Shear modulus, linear thermal expansion coefficient at 300 K and density across crystals that contain yttrium

For 17 crystals that contain yttrium, we calculated the shear modulus, linear thermal expansion coefficient at 300 K and density. The calculations used PET-OMAD-S and were carried out in UPET 0.3.1.

| crystal | structure | shear modulus (GPa) | linear thermal expansion at 300 K (×10⁻⁶/K) | density (g/cm³) |
|---|---|---|---|---|
| YInAu2 | Heusler | 25.55 | 17 | 12.18 |
| Lu3YNi4Sb4 | P-43m | 54.90 | 12 | 9.22 |
| Y2AgAu | Heusler | 30.91 | 16 | 8.89 |
| Lu2YB6 | R-3m | 151.40 | 8 | 8.33 |
| LaYSn6 | Fm-3m | 14.20 | 17 | 7.54 |
| Y2HfB6 | R-3m | 170.40 | 7 | 7.03 |
| YCo2B2 | I4/mmm | 106.66 | 8 | 6.63 |
| YPbS2 | P4/mmm | 24.17 | 15 | 6.49 |
| Y4BiAs3 | Pm-3m | 42.86 | 8 | 6.42 |
| YScInN3 | P3m1 | 98.06 | 10 | 6.37 |
| Y4AsP3 | Pm-3m | 51.82 | 13 | 4.84 |
| KYTe2 | R-3m | 17.87 | 20 | 4.65 |
| Y3ScS4 | Pm-3m | 43.52 | 11 | 4.65 |
| YP | rock salt | 57.40 | 11 | 4.53 |
| YVO4 | I4_1/amd | 49.47 | 4 | 4.30 |
| YPO4 | I4_1/amd | 65.33 | 5 | 4.28 |
| YScP2O8 | I-4m2 | 70.66 | 6 | 4.00 |

Of all the crystals here, Y2HfB6 has the highest shear modulus, at 170.40 GPa. LaYSn6 has the lowest, at 14.20 GPa. The linear thermal expansion coefficient at 300 K and the shear modulus mostly pull in opposite directions. A larger linear thermal expansion coefficient at 300 K usually comes with a lower shear modulus. YScInN3 and YVO4 break the pattern. The linear thermal expansion coefficient at 300 K of YScInN3, 10 ×10⁻⁶/K, is larger than the 4 ×10⁻⁶/K of YVO4. Even so, its shear modulus is higher: 98.06 GPa against 49.47 GPa. Crystals that contain boron number 3 here. They have a mean shear modulus of 142.82 GPa, while the others have one of 46.19 GPa.